# A table of effective hole mass, effective electron mass, density and volume per atom for crystals of four elements

The table below lists the effective hole mass, effective electron mass, density and volume per atom of 10 crystals of four elements. All values were calculated with PBEsol in Quantum ESPRESSO 7.5.

```
crystal               hole mass (mₑ)  electron mass (mₑ)  density (g/cm³)  volume per atom (Å³)
ZnCu2GeS4 (Ama2)                0.25                0.10              4.4                 18.43
Ga4InAs2P3 (R3m)                0.14                0.06              4.8                 22.13
ZrTi2Pb3O9 (Cmmm)               0.46                0.69              8.3                 12.78
ScGa2InN4 (Pm)                  0.44                0.19              5.7                 13.00
MgSiAsP (I2_12_12_1)            0.28                0.34              3.0                 21.97
Li2VSbO6 (R-3)                  1.84                1.20              4.8                  9.77
K2Hg3Si2S8 (C2)                 0.76                0.44              4.4                 25.04
AlGa2SbP2 (I-4m2)               0.17                0.10              4.3                 22.70
Sr2HfPbO6 (Pmm2)                1.38                0.27              7.5                 14.51
CsNa2CuS2 (P4mm)                1.07                0.21              3.1                 27.35
```

Among these crystals, the volume per atom is largest for CsNa2CuS2 and smallest for Li2VSbO6, with values of 27.35 Å³ and 9.77 Å³ respectively. The table suggests an inverse connection between density and volume per atom. Crystals with a higher density usually show a smaller volume per atom. The tendency does not hold for every pair. Compare K2Hg3Si2S8 and MgSiAsP: K2Hg3Si2S8 has the higher density (4.4 g/cm³ against 3.0 g/cm³), while its volume per atom is larger (25.04 Å³ against 21.97 Å³). Why is K2Hg3Si2S8 denser than MgSiAsP when its volume per atom is larger? Its atoms are heavier on average (66 u against 40 u), and since density is the mean atomic mass divided by the volume per atom, this is enough to give K2Hg3Si2S8 the higher density. Of the crystals in the table, 3 contain oxygen. Their mean volume per atom is 12.35 Å³, whereas the remaining crystals have a mean of 21.52 Å³.